Calculated values of elastic constant C13, elastic constant C33 and Young's modulus are given below for 13 crystals of three elements. All were obtained with SevenNet-0 using SevenNet.

```
crystal    structure  C13 (GPa)  C33 (GPa)  Young's modulus (GPa)
SrRuO3        P4/mbm      128.3     214.46                  138.1
NiCuRu          P3m1      100.2     281.10                  131.1
Al6AsP5           R3       56.6     146.02                   88.8
NiCuRh          I4mm      199.5     256.36                  185.8
Al3AsP2         P3m1       53.8     147.83                   92.2
NbAlCo2       P4/mmm      196.1     330.76                  127.8
NiPdSn2        P-3m1       95.7     158.30                   49.5
Fe2Co5Cu3       P3m1       65.8     225.22                  109.0
TiReGe         P-62m      167.8     207.56                  103.9
Cd5Te4Se         R3m       26.1      54.45                   27.7
NiPt2W        P4/mmm      234.2     358.36                  211.7
YInN2           P3m1       91.1      93.92                   86.9
HfRhSi         P-62m      163.6     214.09                  120.4
```

Where the Young's modulus is higher, the elastic constant C33 is, as a rule, higher too. This tendency is not followed by SrRuO3 and NbAlCo2. Although SrRuO3 has the higher Young's modulus (138.1 GPa against 127.8 GPa), its elastic constant C33 is lower (214.46 GPa against 330.76 GPa). For the 4 crystals that contain nickel, the Young's modulus averages 144.5 GPa, whereas the remaining crystals average 99.4 GPa.